## Results for films that contain oxygen: ionisation energy and band gap

For 9 films that contain oxygen, we calculated ionisation energy and band gap with vdW-DF-C09 as implemented in SIESTA, and the results are collected below. For the structures, we relied on a prior relaxation with PBEsol.

```json
[
  {"crystal": "Cu2O(111)", "crystal structure": "Pn-3m", "film": "7.3 Å", "ionisation energy (eV)": 5.056, "band gap (eV)": 0.663},
  {"crystal": "LiIO3(10-10)", "crystal structure": "P6_3", "film": "4.7 Å", "ionisation energy (eV)": 6.185, "band gap (eV)": 4.315},
  {"crystal": "MgZn3O4(11-20)", "crystal structure": "P3m1", "film": "8.1 Å", "ionisation energy (eV)": 5.923, "band gap (eV)": 1.845},
  {"crystal": "Mg3ZnO4(11-20)", "crystal structure": "R-3m", "film": "7.5 Å", "ionisation energy (eV)": 4.393, "band gap (eV)": 1.388},
  {"crystal": "Al2O3(0001)", "crystal structure": "R-3c", "film": "6.5 Å", "ionisation energy (eV)": 7.212, "band gap (eV)": 5.205},
  {"crystal": "BaZnO2(10-10)", "crystal structure": "P3_121", "film": "11.9 Å", "ionisation energy (eV)": 3.665, "band gap (eV)": 2.000},
  {"crystal": "Li4TaAlO6(010)", "crystal structure": "Amm2", "film": "15.5 Å", "ionisation energy (eV)": 5.170, "band gap (eV)": 3.139},
  {"crystal": "Mg2ZnO3(001)", "crystal structure": "C2/m", "film": "17.0 Å", "ionisation energy (eV)": 5.523, "band gap (eV)": 2.192},
  {"crystal": "HfO2(001)", "crystal structure": "P4_2/mnm", "film": "6.4 Å", "ionisation energy (eV)": 6.359, "band gap (eV)": 4.272}
]
```

There is a clear tendency in the table for a higher ionisation energy to come with a larger band gap. Look at Cu2O(111) and BaZnO2(10-10) to see that the rule is not strict: Cu2O(111) has a higher ionisation energy (5.056 eV against 3.665 eV), but a smaller band gap (0.663 eV against 2.000 eV). At one end of the ionisation energy range we find Al2O3(0001) with 7.212 eV, and at the other end BaZnO2(10-10) with 3.665 eV.